I calculated the mean nearest-neighbour distance, Poisson's ratio, shear modulus and transverse speed of sound of 8 crystals of space group P-43m that contain bromine with PBEsol. The program used was VASP. The results are collected in the table.

```
crystal	mean nearest-neighbour distance (Å)	Poisson's ratio	shear modulus (GPa)	transverse speed of sound (km/s)
Au4BrN	2.059	0.48	2.87	0.5
CuAg3Br4	2.511	0.44	5.40	1.0
Cu3AgBr4	2.457	0.43	7.78	1.2
Cu4Br3Cl	2.342	0.40	11.61	1.5
Cu4BrCl3	2.309	0.41	11.16	1.5
Cu4IBr3	2.449	0.38	13.82	1.6
Cu4I3Br	2.505	0.36	15.16	1.6
H4BrN	1.270	0.27	12.82	2.2
```

The mean nearest-neighbour distance does not show a clear connection to the transverse speed of sound here. The table spans values of the mean nearest-neighbour distance from 1.270 Å to 2.511 Å. The top value is found for CuAg3Br4. The bottom value is found for H4BrN.